## Mean nearest-neighbour distance and surface energy of films that contain oxygen

The table below lists the mean nearest-neighbour distance and surface energy of 16 films that contain oxygen, all calculated with PET-MAD-S 1.6+D3(BJ) in UPET.

```
crystal          crystal structure    film  mean nearest-neighbour distance (Å)  surface energy (J/m²)
BaMgC2O6(11-20)               R-3m  10.2 Å                                 1.49                   1.05
Al2SiO5(001)                  Cmcm   4.5 Å                                 1.73                   2.20
LiAlO2(001)               P4_12_12   4.7 Å                                 1.73                   2.03
LuYV2O8(100)                 I-4m2   7.1 Å                                 1.78                   0.77
Li5AlO4(010)                  Pmmn  12.8 Å                                 1.82                   1.42
AlGaO3(100)                   C2/m  10.4 Å                                 1.83                   1.19
BaO2(110)                   I4/mmm   8.0 Å                                 1.87                   0.64
NbO2(110)                   I4_1/a   6.9 Å                                 1.93                   1.22
LaNbO4(101)                 I4_1/a  14.6 Å                                 1.95                   1.20
SnO2(001)                   rutile   4.8 Å                                 1.96                   2.46
ZrHfO4(001)                   P2_1   5.2 Å                                 1.98                   3.04
HfWO4(100)                    P2_1   9.9 Å                                 1.99                   1.60
HfO2(100)                 P4_2/nmc  19.7 Å                                 2.04                   1.71
Ba2CaMoO6(110)               Fm-3m   6.0 Å                                 2.09                   1.22
SrHfO3(100)                   Pnma   8.6 Å                                 2.10                   1.70
Ba2LaNbO6(010)                C2/m  12.3 Å                                 2.15                   1.30
```

The highest surface energy in the table belongs to ZrHfO4(001) (3.04 J/m²). The lowest surface energy belongs to BaO2(110) (0.64 J/m²). In this table, mean nearest-neighbour distance and surface energy show no clear relation to each other.

The mean nearest-neighbour distance of LaNbO4(101) is 1.95 Å, almost the same as the 1.96 Å of SnO2(001). Their surface energy values are clearly apart, though, at 1.20 J/m² and 2.46 J/m². Of the crystals listed, 4 contain barium. Their mean surface energy is 1.05 J/m², while the others have a mean of 1.71 J/m².